# Point defects in crystals that contain sulfur: maximum shift of a host atom and outward shift of the neighbours

The table lists maximum shift of a host atom and outward shift of the neighbours for 20 point defects in crystals that contain sulfur, calculated with PBE+D3(BJ) in GPAW 26.7.0.

| crystal | crystal structure | defect | max. shift of a host atom (Å) | mean outward shift of neighbours (Å) |
|---|---|---|---|---|
| Al8Se5S3 | P3m1 | Al vacancy (site 5 of 8), cell of 47 atoms | 1.24 | −0.673 |
| Al4Se3S | P3m1 | Se vacancy (site 3 of 3), cell of 31 atoms | 0.26 | −0.251 |
| GaS | P6_3/mmc | S vacancy, +0.8% biaxial strain in the (0001) plane, cell of 31 atoms | 0.18 | −0.176 |
| ReSnS4 | P-6m2 | Sn vacancy, cell of 23 atoms | 0.09 | −0.059 |
| Ti2SeS3 | P3m1 | S-on-Se antisite, cell of 24 atoms | 0.11 | −0.042 |
| TaWS4 | P-6m2 | W-on-Ta antisite, cell of 24 atoms | 0.03 | −0.030 |
| WTeS | P-6m2 | S vacancy, cell of 23 atoms | 0.04 | −0.019 |
| WMoTeS3 | P3m1 | S vacancy (site 1 of 3), cell of 23 atoms | 0.04 | −0.010 |
| NbMoSe3S | P3m1 | S vacancy, cell of 23 atoms | 0.08 | −0.006 |
| WMoSeS3 | P3m1 | Mo-on-W antisite, cell of 24 atoms | 0.01 | −0.003 |
| WMoS4 | P-6m2 | Mo vacancy, +2% biaxial strain in the (0001) plane, cell of 23 atoms | 0.04 | 0.016 |
| W3MoS8 | Pmm2 | S-on-W antisite (site 2 of 3), cell of 24 atoms | 0.06 | 0.016 |
| Sn2Se3S | C2/m | Se vacancy (site 3 of 3), cell of 23 atoms | 0.61 | 0.019 |
| TaMoS4 | P-6m2 | Ta-on-Mo antisite, cell of 24 atoms | 0.03 | 0.028 |
| Mo2Se3S | P-3m1 | S-on-Mo antisite (next to 3 S and 3 Se), cell of 36 atoms | 0.16 | 0.058 |
| Ga3InS4 | P3m1 | Ga vacancy (site 2 of 3), cell of 31 atoms | 1.00 | 0.059 |
| CrWSe2S2 | P3m1 | W-on-Cr antisite, cell of 24 atoms | 0.08 | 0.075 |
| Ga3InSe2S2 | P3m1 | Ga-on-Se antisite (site 1 of 2), cell of 32 atoms | 0.13 | 0.075 |
| NbS2Cl2 | C2/m | Cl vacancy, cell of 29 atoms | 0.18 | 0.124 |
| TiS2 | CdI2 type | S vacancy, cell of 26 atoms | 0.29 | 0.291 |

The Al vacancy in Al8Se5S3 has the largest maximum shift of a host atom in the table (1.24 Å), and the Mo-on-W antisite in WMoSeS3 has the smallest maximum shift of a host atom (0.01 Å). No consistent trend links outward shift of the neighbours and maximum shift of a host atom in these data.